## Comparing crystals that contain sulfur by Poisson's ratio, Young's modulus and formation energy

The table below lists the Poisson's ratio, Young's modulus and formation energy of 8 crystals that contain sulfur, all calculated with PBE in VASP.

| crystal | structure | Poisson's ratio | Young's modulus (GPa) | formation energy (eV/atom) |
|---|---|---|---|---|
| PdS | P4_2/m | 0.3695 | 88.5 | −0.3665 |
| Cd4TeSeS2 | Pm | 0.3485 | 41.6 | −0.5543 |
| Cd4TeSe2S | Pmm2 | 0.3467 | 40.4 | −0.5705 |
| Mg2Zn2TeS3 | Amm2 | 0.3178 | 58.0 | −0.9376 |
| CaZrSO2 | P4/mmm | 0.2668 | 156.4 | −2.6216 |
| LiBS2 | I-42d | 0.2654 | 99.2 | −0.8042 |
| VCu3SeS3 | R3m | 0.2509 | 60.4 | −0.5862 |
| NaYS2 | R-3m | 0.2349 | 72.8 | −1.8659 |

Among these crystals, PdS has the highest formation energy (−0.3665 eV/atom). The lowest value, −2.6216 eV/atom, is found for CaZrSO2. Next, compare Poisson's ratio and formation energy. In this table, a higher Poisson's ratio usually goes along with a higher formation energy. Looking closely, Mg2Zn2TeS3 and VCu3SeS3 do not fit the pattern. The Poisson's ratio is 0.3178 for Mg2Zn2TeS3 and 0.2509 for VCu3SeS3, while the formation energy is −0.9376 eV/atom for Mg2Zn2TeS3 and −0.5862 eV/atom for VCu3SeS3, so the formation energy of Mg2Zn2TeS3 is lower. Two crystals, CaZrSO2 and LiBS2, have nearly equal Poisson's ratio (0.2668, 0.2654). Their formation energy, on the other hand, is clearly different: −2.6216 eV/atom compared with −0.8042 eV/atom. If we average separately, the 3 crystals that contain selenium reach a mean formation energy of −0.5703 eV/atom, and the rest reach −1.3192 eV/atom.